Formation energy, density of states near the Fermi level and volume per atom of crystals that contain titanium

Below you'll find 16 crystals that contain titanium with their formation energy, density of states near the Fermi level and volume per atom. These are calculated values. The method was PBEsol, run in VASP.

| crystal | structure | formation energy (eV/atom) | DOS within 0.2 eV of the Fermi level (states/eV per atom) | volume per atom (Å³) |
|---|---|---|---|---|
| ScTiBi2O6 | R3 | -2.2873 | 0.24 | 12.7 |
| TiNbPb2O6 | P4/mmm | -2.2750 | 0.24 | 12.6 |
| HfTiCN | I-4m2 | -1.4722 | 0.30 | 10.8 |
| Ti3NiS6 | R-3 | -1.3073 | 0.36 | 16.0 |
| TiCuS2 | P-3m1 | -0.9909 | 0.60 | 14.6 |
| Ti3NbSi4 | Pm | -0.8109 | 0.48 | 14.6 |
| Ti4Sb2AsP | P2/m | -0.7770 | 0.63 | 18.3 |
| ZrTiSi2Ge2 | C2 | -0.5784 | 0.35 | 15.9 |
| TiNbV2Si4 | Pmm2 | -0.4421 | 0.57 | 14.0 |
| Ti2SiGe | Pmma | -0.4342 | 0.50 | 16.9 |
| TiCo6Mo | P-6m2 | -0.2105 | 0.95 | 11.0 |
| HfTiRu3 | P4mm | -0.1574 | 1.15 | 15.1 |
| Ti4Ag3Ir | P4/mmm | -0.1376 | 1.29 | 16.2 |
| TiRu5W4 | P4/mmm | -0.0418 | 0.83 | 14.5 |
| TiCu7 | P-6m2 | 0.0326 | 0.54 | 12.0 |
| TiMo | C2/m | 0.0765 | 1.17 | 15.7 |

Crystals with a higher formation energy mostly have a higher density of states near the Fermi level as well. It is a tendency, not a strict rule. Compare TiCu7 with TiCo6Mo. TiCu7 has the higher formation energy of the two, 0.0326 eV/atom against -0.2105 eV/atom. Its density of states near the Fermi level is still lower, 0.54 states/eV per atom against 0.95 states/eV per atom. Another exception is ZrTiSi2Ge2 compared with TiCuS2. ZrTiSi2Ge2 has the higher formation energy, at -0.5784 eV/atom against -0.9909 eV/atom. Its density of states near the Fermi level is nonetheless lower, at 0.35 states/eV per atom against 0.60 states/eV per atom for TiCuS2.